### Table of work function and density of states near the Fermi level: films that contain oxygen

The table gives work function and density of states near the Fermi level for 8 films that contain oxygen, calculated with PBEsol in Quantum ESPRESSO.

\begin{tabular}{lrrrr}
\hline
crystal & crystal structure & film & work function (eV) & DOS within 0.2 eV of the Fermi level (states/eV per atom) \\
\hline
RhO2(100) & rutile & 4.5 Å & 6.264 & 1.05 \\
CrO2(001) & – & 7 Å, O at the surface & 5.929 & 0.17 \\
LiOsO3(11-20) & R3c & 7.6 Å & 5.260 & 0.43 \\
MoO2(100) & rutile & 4.6 Å & 4.421 & 0.73 \\
V2CO(11-20) & R-3m & 7.3 Å & 4.022 & 0.84 \\
Ti2SnO3(11-20) & – & 8 Å, Sn at the surface & 3.807 & 0.49 \\
BaSrCuO3(010) & Imm2 & 4.0 Å & 3.181 & 0.74 \\
La2BiO2(101) & I4/mmm & 3.9 Å & 3.127 & 0.43 \\
\hline
\end{tabular}

Knowing the density of states near the Fermi level of a crystal in this table says little about its work function. RhO2(100) has the highest density of states near the Fermi level in the table, at 1.05 states/eV per atom, and CrO2(001) the lowest, at 0.17 states/eV per atom.